For 11 crystals of space group P-43m, the density and lattice parameter a given below were calculated with Stillinger-Weber using LAMMPS. The mean atomic mass was obtained from the chemical formula rather than from the calculations.

| crystal | density (g/cm³) | mean atomic mass (u) | a (Å) |
|---|---|---|---|
| Hg4TeSe3 | 8.2 | 145.86 | 6.1780 |
| Hg4Te3Se | 8.1 | 158.02 | 6.3660 |
| ZnHg3Te4 | 7.6 | 147.19 | 6.3700 |
| Zn3HgTe4 | 6.4 | 113.39 | 6.1876 |
| Cd4Te3Se | 5.9 | 113.93 | 6.3712 |
| Zn4Te3Se | 5.6 | 90.41 | 5.9920 |
| Cd3HgS4 | 5.6 | 83.26 | 5.8410 |
| Zn3CdSe4 | 5.4 | 78.05 | 5.7608 |
| Zn4TeSe3 | 5.3 | 78.25 | 5.7934 |
| Zn3HgS4 | 5.2 | 65.62 | 5.5317 |
| Zn4TeS3 | 4.6 | 60.66 | 5.6151 |

The lattice parameter a and the mean atomic mass tend to rise together: a larger lattice parameter a usually means a higher mean atomic mass. Cd4Te3Se and Hg4Te3Se go against this tendency: Cd4Te3Se has the larger lattice parameter a (6.3712 Å against 6.3660 Å), yet its mean atomic mass, 113.93 u, is lower than that of Hg4Te3Se, 158.02 u. Hg4Te3Se and Cd4Te3Se show that a similar lattice parameter a need not mean a similar mean atomic mass. The lattice parameters a are 6.3660 Å and 6.3712 Å, the mean atomic masses 158.02 u and 113.93 u.